This table collects calculated net spin moments per atom for 8 crystals that contain iron, obtained with revPBE as implemented in SIESTA 5.4.2. Geometries come from an earlier relaxation with PBEsol. No calculation is needed for the mean atomic mass, which is determined by the formula.

| crystal | structure | mean atomic mass (u) | net moment per atom (μB) |
|---|---|---|---|
| Be2Fe | P6_3/mmc | 25 | 0.605 |
| Fe4CoNi3 | P4mm | 57 | 1.701 |
| AlFe3Co2Ni2 | I4mm | 54 | 1.546 |
| FeSbO3 | P4mm | 45 | 0.998 |
| TiFeO3 | Pnma | 30 | 0.800 |
| Fe2CoNi | P4/mmm | 57 | 1.990 |
| Al3FeCo2Ni2 | I4mm | 47 | 0.649 |
| Fe3Pt | P4/mmm | 91 | 2.169 |

In general, a larger net spin moment per atom goes with a higher mean atomic mass in this table, though not in every case. Compared with Al3FeCo2Ni2, FeSbO3 has the larger net spin moment per atom (0.998 μB against 0.649 μB), but its mean atomic mass, 45 u, is lower than the 47 u of Al3FeCo2Ni2. At 2.169 μB, the net spin moment per atom of Fe3Pt is the largest in the table, while Be2Fe has the smallest, 0.605 μB.